## Calculated formation energy, maximum atomic spin moment, volume per atom and band gap on the k-point mesh for crystals that contain fluorine

For 14 crystals that contain fluorine, the formation energy, maximum atomic spin moment, volume per atom and band gap on the k-point mesh given here were computed at the PBE+U level using VASP. Zero stands for any gap under 0.1 eV.

| crystal | structure | formation energy (eV/atom) | max. spin moment of an atom (μB) | volume per atom (Å³) | gap on the k-point mesh (eV) |
|---|---|---|---|---|---|
| Zr2CoCu2F14 | C2/m | -3.10 | 2.81 | 14.08 | 0.43 |
| K6TiMn2F18 | P-3m1 | -3.07 | 2.98 | 17.99 | 3.23 |
| Cs3CrF7 | P4/mbm | -2.97 | 2.00 | 21.30 | 0.87 |
| BaMnAgF6 | Cc | -2.92 | 3.85 | 17.96 | 1.08 |
| Li6V2PdF18 | C2 | -2.91 | 0.98 | 11.43 | 1.57 |
| Na6V2PtF18 | P1 | -2.89 | 0.98 | 14.75 | 2.09 |
| RbScCo2F10 | Pmma | -2.88 | 3.21 | 13.52 | 2.01 |
| Mg2Fe2OF6 | Fd-3m | -2.83 | 3.78 | 11.79 | 3.01 |
| CsRbCoF4 | Pnma | -2.71 | 2.73 | 21.81 | 3.64 |
| Cs4CdCo3F12 | C2 | -2.67 | 2.79 | 17.88 | 3.14 |
| CsK2NiF6 | P-1 | -2.62 | 1.01 | 20.59 | 1.19 |
| CsKCo2F8 | P4/nmm | -2.56 | 3.23 | 16.19 | 2.29 |
| Mn2OF5 | Pc | -2.44 | 3.72 | 12.69 | 0.00 |
| Fe4O3F5 | Cmcm | -2.21 | 4.30 | 11.67 | 2.02 |

- No clear relation between the volume per atom and the band gap on the k-point mesh is apparent in this table.
- BaMnAgF6 and Cs4CdCo3F12 have nearly the same volume per atom (17.96 Å³ and 17.88 Å³) but clearly different band gaps on the k-point mesh (1.08 eV and 3.14 eV).
- Among the crystals listed, CsRbCoF4 has the largest band gap on the k-point mesh, at 3.64 eV, while Mn2OF5 has the smallest, at 0.00 eV.